### Calculated effective hole mass and effective electron mass for crystals that contain oxygen

Calculated here with SCAN in VASP: effective hole mass and effective electron mass of 16 crystals that contain oxygen, one row per crystal. Relaxation of the structures was done separately, with PBE, ahead of these runs. For reference, the mean atomic mass is read off the formula rather than calculated.

```
crystal,structure,mean atomic mass (u),hole mass (mₑ),electron mass (mₑ)
Li6CoO4,P4_2/nmc,14.96,3.73,2.57
YNbO4,P2/c,40.97,1.77,2.03
LuYAl2O6,R32,41.38,0.91,1.13
TiSiO4,Cmmm,23.32,1.81,0.90
Ca2Bi2O5,P2_1/c,64.23,0.92,0.87
PbCO3,Pnma,53.44,1.02,0.84
CsTi2BiO6,P4/mmm,53.36,1.68,0.83
AlInN2O8,C2,24.82,3.44,0.62
Li6HgO4,P4_2/nmc,27.84,2.41,0.58
LaAl2BiO6,P-3m1,49.78,1.97,0.48
Zr2Pb3O7,I4/mmm,76.34,0.58,0.43
ScInO3,R3c,41.55,1.93,0.39
Mg8ZnCdO10,C2/m,26.61,2.00,0.35
SnSiO4,I4_1md,35.13,1.48,0.28
AlGa3O6,Cm,33.21,3.38,0.28
HfSn3O8,P2/m,55.22,1.58,0.25
```

Knowing the mean atomic mass of a crystal here says little about its effective electron mass. Range of effective electron mass: from 0.25 mₑ for HfSn3O8 up to 2.57 mₑ for Li6CoO4. A pair worth recording: YNbO4 and ScInO3, nearly matched in mean atomic mass (40.97 u, 41.55 u) but clearly apart in effective electron mass (2.03 mₑ, 0.39 mₑ).